Here we look at 8 films that contain indium. For each one, the table gives the ionisation energy and minimum direct gap as calculated with optB88-vdW using SIESTA 5.4.2. As a preparation step, all crystal structures were relaxed with PBE.

| crystal | crystal structure | film | ionisation energy (eV) | minimum direct gap (eV) |
|---|---|---|---|---|
| InN(10-10) | wurtzite | 12.4 Å | 5.3 | 0.29 |
| Lu2In3N5(010) | Immm | 9.5 Å | 4.1 | 0.31 |
| In2SbAs(100) | P-4m2 | 6.8 Å | 4.7 | 0.52 |
| AlGaInP3(010) | Imm2 | 6.0 Å | 5.4 | 0.83 |
| Y2ScInN4(010) | Cm | 8.4 Å | 3.3 | 0.84 |
| In2AsP(110) | I-42d | 6.4 Å | 5.1 | 0.90 |
| Sc3InN4(010) | C2/m | 6.5 Å | 4.2 | 0.99 |
| GaInAs2(11-20) | P3m1 | 4.2 Å | 5.5 | 1.78 |

Comparing ionisation energy and minimum direct gap in this table, no clear relation between the two appears. Looking down the column, GaInAs2(11-20) has the largest minimum direct gap in the table (1.78 eV), while InN(10-10) has the smallest (0.29 eV). Here is another way to group the data. Taking only the 3 crystals that contain arsenic, the mean minimum direct gap is 1.07 eV. All the others give 0.65 eV.